**Degree of spin polarisation near the Fermi level and net spin moment per atom calculated for crystals that contain silver**

This table records the calculated degree of spin polarisation near the Fermi level and net spin moment per atom for 9 crystals that contain silver. All calculations were done with rSCAN in VASP. The geometries came from an earlier relaxation with PBEsol.

| crystal | structure | degree of spin polarisation (%) | net moment per atom (μB) |
|---|---|---|---|
| Mn3Cu5Ag2 | P4/mmm | 26 | 1.2 |
| Mn3Al5Ag2 | P4/mmm | 18 | 0.8 |
| CrAgTe2 | P-3m1 | 63 | 0.8 |
| GdCoAgB2 | I-4m2 | 21 | 1.7 |
| EuAgSb | P6_3/mmc | 99 | 2.3 |
| CoCu2Ag | R-3m | 47 | 0.5 |
| AlCoCu4Ag2 | Pmm2 | 50 | 0.2 |
| Mn3Zn5Ag2 | P4/mmm | 29 | 1.0 |
| NiCu2Ag | R-3m | 26 | 0.1 |

Comparing the degree of spin polarisation near the Fermi level with the net spin moment per atom gave no clear pattern for the crystals in the table. A mean net spin moment per atom of 0.5 μB was found for the 4 crystals that contain copper, and one of 1.3 μB for all others.